Using UPET 0.3.1 with PET-OMat-S+D3(BJ), the bulk modulus, shear modulus, density and mean nearest-neighbour distance were computed for 9 crystals that contain tellurium. The table below summarises the results.

```
crystal              bulk modulus (GPa)  shear modulus (GPa)  density (g/cm³)  mean nearest-neighbour distance (Å)
W2TeSe3 (Imm2)                       53                 34.2             9.53                                 2.57
W3MoTe4Se4 (Pm)                      50                 30.0             9.09                                 2.60
IrSbTe (Pca2_1)                     139                 83.8            11.15                                 2.65
As2Te2Se (R3m)                       41                 17.4             6.30                                 2.78
Bi4TeSeS4 (Cm)                       30                 17.0             7.08                                 2.81
Sb2TeSe2 (C2/m)                      35                 17.9             6.23                                 2.87
Sb4Te3Se2S (Cm)                      34                 18.5             6.16                                 2.88
Sb4Te3Se3 (C2/m)                     39                 20.4             6.34                                 2.89
Bi2Sb4Te7Se2 (C2/m)                  36                 16.4             6.92                                 3.00
```

No crystal in the table exceeded IrSbTe in shear modulus (83.8 GPa), and none fell below Bi2Sb4Te7Se2 (16.4 GPa). On the whole, where the bulk modulus was higher, the shear modulus was higher too. Compared with Sb4Te3Se2S, As2Te2Se had a higher bulk modulus, 41 GPa against 34 GPa, and yet a lower shear modulus, 17.4 GPa against 18.5 GPa, contrary to the tendency.